The table below lists the minimum direct gaps of 15 crystals that contain tellurium, calculated with HSE06+D3(BJ) in VASP. Before these calculations, all structures were relaxed with r2SCAN+D3(BJ). The mean atomic mass column was taken from the formula, not from the calculations.

<table>
<tr><th>crystal</th><th>structure</th><th>minimum direct gap (eV)</th><th>mean atomic mass (u)</th></tr>
<tr><td>BeTe</td><td>R-3m</td><td>3.5</td><td>68.31</td></tr>
<tr><td>BTe</td><td>R-3m</td><td>3.3</td><td>69.20</td></tr>
<tr><td>BTe</td><td>P-3m1</td><td>3.4</td><td>69.20</td></tr>
<tr><td>Mg2In2Te2S3</td><td>P-3m1</td><td>2.3</td><td>69.96</td></tr>
<tr><td>MgTe</td><td>R-3m</td><td>3.0</td><td>75.95</td></tr>
<tr><td>Te2C</td><td>Cmce</td><td>1.4</td><td>89.07</td></tr>
<tr><td>Te2C</td><td>Pbcn</td><td>1.4</td><td>89.07</td></tr>
<tr><td>GaTe</td><td>R3m</td><td>1.4</td><td>98.66</td></tr>
<tr><td>In2TeSe</td><td>R3m</td><td>0.8</td><td>109.05</td></tr>
<tr><td>Sb4Te3Se3</td><td>C2/m</td><td>0.2</td><td>110.68</td></tr>
<tr><td>WTeS</td><td>R3m</td><td>2.0</td><td>114.50</td></tr>
<tr><td>InTe</td><td>P-6m2</td><td>1.0</td><td>121.21</td></tr>
<tr><td>InTe</td><td>R-3m</td><td>0.9</td><td>121.21</td></tr>
<tr><td>HfTeSe</td><td>C2/m</td><td>0.6</td><td>128.35</td></tr>
<tr><td>Bi2TeSe2</td><td>C2/m</td><td>0.8</td><td>140.70</td></tr>
</table>

Of all entries, BeTe had the largest minimum direct gap (3.5 eV) and Sb4Te3Se3 the smallest (0.2 eV). Crystals with a larger minimum direct gap generally had a lower mean atomic mass. InTe (P-6m2) and In2TeSe went against this trend. InTe (P-6m2) had the larger minimum direct gap of the two (1.0 eV against 0.8 eV), yet its mean atomic mass was higher: 121.21 u against 109.05 u. A mean minimum direct gap of 0.6 eV was found for the 4 crystals that contain selenium, compared with 2.1 eV for the remainder.